# Table of change in volume per atom and density of states near the Fermi level for boron-doped crystals that contain carbon

For each of the 12 boron-doped crystals that contain carbon below, the change in volume per atom and density of states near the Fermi level were calculated with PBEsol, using the unnamed plane-wave code.

```
crystal     crystal structure                     defect  change in volume (%)  DOS within 0.4 eV of the Fermi level (states/eV per atom)
GeSn2C                 Pmn2_1  B-doped, cell of 32 atoms                  0.28                                                       0.09
ZrTa5C6                 P-3m1  B-doped, cell of 48 atoms                  0.35                                                       0.29
TaWC                     P3m1  B-doped, cell of 27 atoms                  0.45                                                       0.34
Ta4NbC4                  I4/m  B-doped, cell of 36 atoms                  0.54                                                       0.36
Nb5C2N3                 P-6m2  B-doped, cell of 40 atoms                  0.56                                                       0.46
Hf2TiNbC4                C2/m  B-doped, cell of 32 atoms                  0.60                                                       0.24
Ta6C2N                   P312  B-doped, cell of 27 atoms                  0.70                                                       0.35
ZrHf2C2                  R-3m  B-doped, cell of 35 atoms                  0.71                                                       0.49
Hf3CN2                   Immm  B-doped, cell of 30 atoms                  0.72                                                       0.24
Hf2Ta3NbC6                 Pm  B-doped, cell of 24 atoms                  0.74                                                       0.28
Hf5C2N3                  R-3m  B-doped, cell of 30 atoms                  0.76                                                       0.23
NbWSi2C4                 P3m1  B-doped, cell of 32 atoms                  0.87                                                       0.36
```

B-doped NbWSi2C4 has the largest change in volume per atom in the table, at 0.87 %, while B-doped GeSn2C has the smallest, at 0.28 %. The change in volume per atom and the density of states near the Fermi level do not appear to be related in any consistent way here. With nearly identical change in volume per atom (0.71 % for B-doped ZrHf2C2, 0.72 % for B-doped Hf3CN2), the two crystals still show a clear difference in density of states near the Fermi level: 0.49 states/eV per atom and 0.24 states/eV per atom respectively.